For 9 crystals that contain selenium we compute the c-axis lattice thermal conductivity at 300 K and mean nearest-neighbour distance with PET-MAD-S 1.6+D3(BJ), using UPET, and collect the results in the table below. Unlike the other columns, the mean atomic mass requires no calculation, since the formula determines it.

```
crystal   structure  c-axis lattice thermal conductivity at 300 K (W/(m K))  mean nearest-neighbour distance (Å)  mean atomic mass (u)
Be2SeS        P-4m2                                                   73.08                                 2.14                 32.26
Be8Se5S3      I-4m2                                                   59.88                                 2.15                 35.20
BeSe          P-3m1                                                    2.73                                 2.22                 43.99
BSe           P-3m1                                                    5.38                                 1.88                 44.89
MgSe       P4_2/mnm                                                   10.01                                 2.54                 51.64
Mg3Te2Se      I-4m2                                                    8.79                                 2.68                 67.85
MoSeS        P6_3mc                                                    1.64                                 2.45                 68.99
MoSe2      P6_3/mmc                                                    1.39                                 2.52                 84.63
HfSe2     CdI2 type                                                    1.43                                 2.66                112.14
```

Be2SeS shows the highest c-axis lattice thermal conductivity at 300 K in the table (73.08 W/(m K)), while MoSe2 shows the lowest (1.39 W/(m K)). As a rule, though not without exception, the crystals with the higher mean atomic mass show the lower c-axis lattice thermal conductivity at 300 K. One exception concerns MgSe and BeSe: MgSe has the higher mean atomic mass, 51.64 u compared with 43.99 u, but its c-axis lattice thermal conductivity at 300 K, 10.01 W/(m K), is higher than the 2.73 W/(m K) of BeSe.